## Table of gap between filled and empty levels and defect formation energy for point defects in crystals that contain nitrogen

Listed here are 8 point defects in crystals that contain nitrogen together with their gap between filled and empty levels and defect formation energy, as calculated in Quantum ESPRESSO 7.5 at the PBEsol level.

| crystal | crystal structure | defect | gap between filled and empty levels (eV) | defect formation energy (eV) |
|---|---|---|---|---|
| GaAl3N4 | Pm | Ga-on-Al antisite (site 1 of 3), cell of 32 atoms | 3.4 | 1.82 |
| ScAl2GaN4 | Cm | Ga-on-Sc antisite, cell of 32 atoms | 3.0 | 1.93 |
| Sc4InN5 | R-3m | N vacancy (site 1 of 3), cell of 29 atoms | 0.0 | 1.98 |
| AlGa5PN5 | R3 | P-on-N antisite (site 3 of 3), cell of 24 atoms | 0.8 | 2.37 |
| YScAl2In2N6 | P3m1 | N vacancy (site 2 of 6), cell of 35 atoms | 0.0 | 2.66 |
| GaAlN2 | P3m1 | Ga interstitial, cell of 37 atoms | 0.2 | 9.03 |
| Sc5GaN6 | C2/m | Sc vacancy (site 3 of 3), cell of 35 atoms | 0.0 | 9.26 |
| Si2GeN4 | Cc | Si vacancy (site 2 of 2), cell of 27 atoms | 0.0 | 10.45 |

Splitting the table, the 5 crystals that contain gallium give a mean gap between filled and empty levels of 1.5 eV, while the others give 0.0 eV. On the whole, the defect formation energy tends to be lower where the gap between filled and empty levels is larger. Compare the Ga interstitial in GaAlN2 and the N vacancy in Sc4InN5: the gap between filled and empty levels is larger for the Ga interstitial in GaAlN2 (0.2 eV as opposed to 0.0 eV), yet the defect formation energy of the Ga interstitial in GaAlN2 is higher, at 9.03 eV against 1.98 eV.

The energies listed are for neutral defects, and the atoms removed or added are exchanged with the pure elements.